Crystals of space group P3m1 that contain arsenic: calculated band gap, elastic constant C33 and Debye temperature

We computed the band gap, elastic constant C33 and Debye temperature of 14 crystals of space group P3m1 that contain arsenic with LDA in CP2K. The values are listed below.

| crystal | band gap (eV) | C33 (GPa) | elastic Debye temperature (K) |
|---|---|---|---|
| AlIn2Sb2As | 0.0 | 101.1 | 237.21 |
| Al3Bi2As | 0.0 | 107.3 | 248.13 |
| Al3Sb2As | 0.5 | 121.9 | 320.15 |
| Al2InSbAs2 | 0.0 | 122.1 | 288.16 |
| In2AsP | 0.0 | 125.1 | 265.13 |
| Al2GaSbAs2 | 0.0 | 134.6 | 331.38 |
| GaIn2AsP2 | 0.3 | 138.4 | 310.89 |
| Al3Ga3SbAs5 | 0.0 | 140.0 | 340.94 |
| Al3SbAsP | 0.5 | 142.3 | 383.27 |
| Al4As3P | 1.6 | 160.8 | 417.07 |
| Al2AsP | 1.7 | 167.1 | 450.30 |
| Ga3AsP2 | 1.2 | 174.0 | 405.09 |
| Ga2AsP | 0.8 | 181.2 | 384.65 |
| InBAsN | 0.0 | 337.9 | 458.63 |

At the two ends of the range in Debye temperature are InBAsN, with 458.63 K, and AlIn2Sb2As, with 237.21 K. In most cases, a higher elastic constant C33 goes together with a higher Debye temperature. A comparison of In2AsP with Al3Sb2As runs against this tendency: In2AsP has a higher elastic constant C33 (125.1 GPa against 121.9 GPa), and yet its Debye temperature, 265.13 K, is lower than the 320.15 K of Al3Sb2As. Consider Al2AsP 450.30 K, Ga2AsP 384.65 K, In2AsP 265.13 K. Here one element is exchanged for the one below it in the same group, and each exchange lowers the Debye temperature.